**Results: mean nearest-neighbour distance and elastic constant C12 for crystals of two elements**

I used the unnamed code with PBE+SOC to calculate the mean nearest-neighbour distance and elastic constant C12 of the 9 crystals of two elements in this table.

| crystal | structure | mean nearest-neighbour distance (Å) | C12 (GPa) |
|---|---|---|---|
| NbC | rock salt | 2.24 | 122.74 |
| TiC | rock salt | 2.17 | 121.00 |
| HfN | rock salt | 2.27 | 109.16 |
| ScN | rock salt | 2.26 | 105.67 |
| CdSe | wurtzite | 2.68 | 37.24 |
| BaCa3 | Fm-3m | 3.92 | 12.55 |
| BaSr3 | Fm-3m | 4.18 | 9.90 |
| TlCl | rock salt | 3.26 | 9.30 |
| TlBr | rock salt | 3.38 | 7.35 |

The elastic constant C12 ranges from 7.35 GPa for TlBr to 122.74 GPa for NbC. On the whole, the mean nearest-neighbour distance is smaller where the elastic constant C12 is higher. BaCa3 and TlCl go against this. BaCa3 has the higher elastic constant C12 of the two, 12.55 GPa compared with 9.30 GPa, but its mean nearest-neighbour distance, 3.92 Å, is larger than the 3.26 Å of TlCl. BaSr3 and TlBr also go against the trend: BaSr3 has the higher elastic constant C12 (9.90 GPa against 7.35 GPa), yet its mean nearest-neighbour distance is larger, 4.18 Å against 3.38 Å for TlBr.